## Calculated density of states near the Fermi level and mean nearest-neighbour distance of films with (001) faces

Below are 12 films with (001) faces. Their density of states near the Fermi level and mean nearest-neighbour distance were calculated with PBE. The program was VASP.

| crystal | crystal structure | film | DOS within 0.2 eV of the Fermi level (states/eV per atom) | mean nearest-neighbour distance (Å) |
|---|---|---|---|---|
| Ni2AsPS2(001) | P2_1 | 11.3 Å | 0.5 | 2.245 |
| Cu(001) | fcc | 5.5 Å | 0.3 | 2.538 |
| Mn2Fe3(001) | – | 7 Å, Mn at the surface | 1.1 | 2.454 |
| AlCu(001) | Pmmn | 20.7 Å | 0.3 | 2.552 |
| TiNiSi(001) | – | 7 Å, Ni at the surface | 1.1 | 2.388 |
| NiCu3Pt(001) | – | 13 Å, Ni at the surface | 1.0 | 2.515 |
| TiNbN2(001) | I4_1/amd | 6.5 Å | 0.6 | 2.086 |
| Pt2Ir(001) | Immm | 8.3 Å | 2.0 | 2.687 |
| TaC(001) | rock salt | 6.7 Å | 0.3 | 2.168 |
| HfSi(001) | Pnma | 7.9 Å | 0.8 | 2.555 |
| FeCoNi(001) | P2/m | 12.2 Å | 0.9 | 2.438 |
| AlIn2As3(001) | – | 8 Å, In at the surface | 0.4 | 2.652 |

No crystal in the table has a mean nearest-neighbour distance above that of Pt2Ir(001), which is 2.687 Å. No crystal has one below that of TiNbN2(001), which is 2.086 Å. Compare the density of states near the Fermi level with the mean nearest-neighbour distance. No clear pattern appears.